For 7 crystals that contain yttrium, the volume per atom and density were calculated with MACE-MPA-0 using MACE 0.3.16, and the results are collected below.

<table>
<tr><th>crystal</th><th>structure</th><th>volume per atom (Å³)</th><th>density (g/cm³)</th></tr>
<tr><td>Th3Y</td><td>Cu3Au type</td><td>32.334</td><td>10.08</td></tr>
<tr><td>YAlSe3</td><td>R3c</td><td>24.827</td><td>4.72</td></tr>
<tr><td>YRh2Ge2</td><td>I4/mmm</td><td>17.838</td><td>8.19</td></tr>
<tr><td>LaY3O6</td><td>R32</td><td>15.610</td><td>5.34</td></tr>
<tr><td>YRh3C</td><td>Pm-3m</td><td>14.466</td><td>9.40</td></tr>
<tr><td>LuYIn2O6</td><td>Imm2</td><td>13.656</td><td>7.17</td></tr>
<tr><td>Ba2YCu3O8</td><td>P4/mmm</td><td>12.894</td><td>6.28</td></tr>
</table>

Knowing the density of a crystal here says little about its volume per atom. Dividing the mean atomic mass, in u, by the volume per atom, in Å³, and multiplying by 1.6605 yields the density in g/cm³. The density is highest for Th3Y, at 10.08 g/cm³, and lowest for YAlSe3, at 4.72 g/cm³.